# Table of energy above the bulk, layer spacing and mean nearest-neighbour distance: sheets that contain tungsten

Listed here are the energy above the bulk, layer spacing and mean nearest-neighbour distance of 14 sheets that contain tungsten, as obtained from PET-MAD-S 1.6+D3(BJ) calculations run in UPET.

| crystal | form | energy above the bulk (J/m²) | layer spacing (Å) | mean nearest-neighbour distance (Å) |
|---|---|---|---|---|
| WMoS4 | 4 layers | 0.518 | 6.1451 | 2.403 |
| WMo2S6 | 2 layers | 0.528 | 6.1346 | 2.404 |
| W2MoS6 | 3 layers | 0.537 | 6.1311 | 2.404 |
| W3SeS5 | 2 layers | 0.518 | 6.2198 | 2.419 |
| W2SeS3 | 3 layers | 0.556 | 6.2393 | 2.423 |
| W2MoSe2S4 | 2 layers | 0.502 | 6.2994 | 2.429 |
| W4TeS7 | 2 layers | 0.462 | 6.4427 | 2.429 |
| W3Se2S4 | 2 layers | 0.511 | 6.2839 | 2.430 |
| WMoSe2S2 | 3 layers | 0.474 | 6.2967 | 2.444 |
| W2SnSe2S4 | 2 layers | 0.427 | 6.2804 | 2.461 |
| WMoSe3S | 2 layers | 0.453 | 6.5221 | 2.464 |
| WMoSe4 | 4 layers | 0.481 | 6.5939 | 2.522 |
| WSe2 | 2 layers | 0.447 | 6.6229 | 2.530 |
| WAsBr | 3 layers | 0.465 | 6.6692 | 2.560 |

Of the crystals in the table, W2SeS3 has the highest energy above the bulk (0.556 J/m²) and W2SnSe2S4 the lowest (0.427 J/m²). In most cases, the crystals with a larger mean nearest-neighbour distance are those with a lower energy above the bulk.

Compare WAsBr with W2SnSe2S4. The mean nearest-neighbour distance of WAsBr is larger (2.560 Å against 2.461 Å), while its energy above the bulk is higher (0.465 J/m² against 0.427 J/m²), contrary to the tendency. If we separate the 11 crystals that contain sulfur from the rest, their mean energy above the bulk is 0.499 J/m², against 0.464 J/m² for the rest.